Overview of crystals of space group P-6m2 that contain silicon with calculated densities

The values in this table come from PBE calculations in VASP and cover the densities of 14 crystals of space group P-6m2 that contain silicon. We take the mean atomic mass from the formula, not from the calculations.

```
crystal   mean atomic mass (u)  density (g/cm³)
HoSiI4                   116.8              4.7
Hf3Si2F                  101.8              9.8
PtSiGe3                   88.2              7.7
TaSi2                     79.0              8.0
HfTi2Si2                  66.1              4.6
Si2Sn                     58.3              4.6
HfSi2B2                   51.3              5.7
MoSi3                     45.1              5.0
ZrSi7                     36.0              3.8
Si3S2                     29.7              2.8
Si                        28.1              2.5
Mg2Si3N                   24.5              2.5
SiF2                      22.0              2.3
Si3C2                     21.7              3.4
```

Of all entries, Hf3Si2F reaches the highest density (9.8 g/cm³), while SiF2 shows the lowest (2.3 g/cm³). A higher mean atomic mass tends to go with a higher density in this table. The tendency does not hold between HoSiI4 and TaSi2: the mean atomic mass is 116.8 u for HoSiI4 and 79.0 u for TaSi2, but the density is 4.7 g/cm³ for HoSiI4 and 8.0 g/cm³ for TaSi2, so HoSiI4 has the lower density. The lower density of HoSiI4 comes from the space its atoms occupy. Each takes 41.5 Å³, compared with 16.4 Å³ in TaSi2, which outweighs the higher mean atomic mass of HoSiI4.

With PBE, calculated volumes are usually a little too large, so the densities are a little too low.